The table below lists the transverse speed of sound, longitudinal speed of sound and elastic constant C12 I have calculated so far for 9 crystals of space group P4/nmm, using LDA in SIESTA 5.4.2.

| crystal | transverse speed of sound (km/s) | longitudinal speed of sound (km/s) | C12 (GPa) |
|---|---|---|---|
| WO3 | 3.85 | 7.06 | 216.0 |
| NaCuS | 2.91 | 5.23 | 33.5 |
| ZrAg | 2.58 | 4.94 | 116.4 |
| NaLiSe | 2.66 | 4.52 | 19.7 |
| KLiSe | 2.47 | 4.29 | 11.5 |
| NaCuSe | 2.26 | 4.16 | 21.6 |
| KNaSe | 2.04 | 3.82 | 18.0 |
| RbLiSe | 1.92 | 3.46 | 11.6 |
| CsLiSe | 1.80 | 3.13 | 10.8 |

I find the highest elastic constant C12 for WO3, at 216.0 GPa, and the lowest elastic constant C12 for CsLiSe, at 10.8 GPa. On the whole, a higher elastic constant C12 is mostly found in the crystals whose longitudinal speed of sound is higher. I note an exception in KLiSe compared with KNaSe: its longitudinal speed of sound is higher (4.29 km/s versus 3.82 km/s), while its elastic constant C12 is lower (11.5 GPa versus 18.0 GPa). The elastic constant C12 shows no steady direction along NaLiSe 19.7 GPa, KLiSe 11.5 GPa, RbLiSe 11.6 GPa, CsLiSe 10.8 GPa, where one element is replaced by the next one down its group. The mean elastic constant C12 differs between the two groups, at 15.5 GPa for the 6 crystals that contain selenium and 122.0 GPa for all others.